Bulk modulus and minimum optical phonon frequency of crystals of space group P3m1 that contain nitrogen

This table holds bulk modulus and minimum optical phonon frequency for 7 crystals of space group P3m1 that contain nitrogen, each obtained from PET-OMat-S calculations run in UPET.

```
crystal,bulk modulus (GPa),min. optical phonon at Γ (cm⁻¹)
Ga3InAs2N2,73.40,30.80
ScIn2N3,125.99,51.43
Ga6PN5,135.06,60.98
Al5Ga5C6N2,144.95,58.99
NbCrN2,196.10,127.07
ZrVN2,231.16,91.08
HfTi2CN2,251.98,132.11
```

The bulk modulus is highest for HfTi2CN2 at 251.98 GPa and lowest for Ga3InAs2N2 at 73.40 GPa. A higher bulk modulus tends to go with a higher minimum optical phonon frequency in this set. Compare Al5Ga5C6N2 with Ga6PN5: bulk modulus 144.95 GPa and 135.06 GPa, minimum optical phonon frequency 58.99 cm⁻¹ and 60.98 cm⁻¹. Here the higher bulk modulus comes with the lower minimum optical phonon frequency.